## Calculated degree of spin polarisation near the Fermi level, net spin moment per atom and density of states near the Fermi level of crystals of four elements

Using r2SCAN+rVV10 as implemented in VASP, we obtain the degree of spin polarisation near the Fermi level, net spin moment per atom and density of states near the Fermi level of 9 crystals of four elements, shown in the table. The structures come from a prior relaxation with LDA.

```
crystal,degree of spin polarisation (%),net moment per atom (μB),DOS within 0.2 eV of the Fermi level (states/eV per atom)
CaVPbO4 (I4mm),95.59,0.1,0.228
BaCaVO4 (I4mm),91.74,0.1,0.331
SrCaVO4 (I4mm),87.91,0.1,0.268
TiMnPb2O6 (P4/mmm),70.25,0.3,0.092
Fe3CoNiPd (Amm2),65.86,1.8,0.737
MnFeCo3Pd3 (Pmmm),55.88,1.6,0.634
MnFeCo3Ni3 (Pmmm),49.67,1.6,0.705
MnFeCo3Pt3 (Pmmm),37.27,1.6,0.729
Hf2NbCr2N5 (R3m),2.59,0.5,0.290
```

The density of states near the Fermi level ranges from 0.092 states/eV per atom for TiMnPb2O6 to 0.737 states/eV per atom for Fe3CoNiPd. In most cases, the crystal with the higher density of states near the Fermi level also has the larger net spin moment per atom. The tendency does not hold for BaCaVO4 and TiMnPb2O6. With a density of states near the Fermi level of 0.331 states/eV per atom, BaCaVO4 exceeds TiMnPb2O6 (0.092 states/eV per atom) in this respect, but its net spin moment per atom of 0.1 μB is smaller than that of TiMnPb2O6, which is 0.3 μB. Averaged over the 4 crystals that contain iron, the density of states near the Fermi level is 0.701 states/eV per atom, compared with 0.242 states/eV per atom for the rest.